**Comparison of mean nearest-neighbour distance and formation energy across crystals of space group Cm that contain platinum**

Calculations with PBEsol in the unnamed code gave the mean nearest-neighbour distance and formation energy of the 11 crystals of space group Cm that contain platinum shown below. The mean atomic mass is not a computed result. It follows from the chemical formula.

\begin{tabular}{lrrr}
\hline
crystal & mean nearest-neighbour distance (Å) & formation energy (eV/atom) & mean atomic mass (u) \\
\hline
TiAu4Pt4 & 2.7258 & -0.3040 & 179.56 \\
Ni2Pt7Ir & 2.6299 & 0.0121 & 167.52 \\
PtIr7SiGe7 & 2.4542 & -0.4130 & 129.82 \\
Pt2TeSe2S & 2.4910 & -0.3884 & 117.96 \\
Ni3PtW & 2.5280 & -0.2031 & 111.00 \\
Nb3Co6PtW3 & 2.4673 & -0.1864 & 106.07 \\
Ni2Pt2SiGe & 2.3641 & -0.4689 & 101.38 \\
PdPt3Si4 & 2.4227 & -0.7128 & 100.50 \\
Ni2Pt4IrRuSi8 & 2.3660 & -0.7146 & 88.48 \\
Hf2CoNi2PtSi4 & 2.3715 & -0.8124 & 84.07 \\
SrCa5Li3Pt3 & 2.7440 & -0.4540 & 74.51 \\
\hline
\end{tabular}

Crystals with a higher formation energy tend to have a larger mean nearest-neighbour distance as well. Nb3Co6PtW3 and SrCa5Li3Pt3 depart from this. Nb3Co6PtW3 has the higher formation energy (−0.1864 eV/atom against −0.4540 eV/atom), yet its mean nearest-neighbour distance is smaller (2.4673 Å against 2.7440 Å). At the two ends of the range in mean nearest-neighbour distance stand SrCa5Li3Pt3, with 2.7440 Å, and Ni2Pt2SiGe, with 2.3641 Å.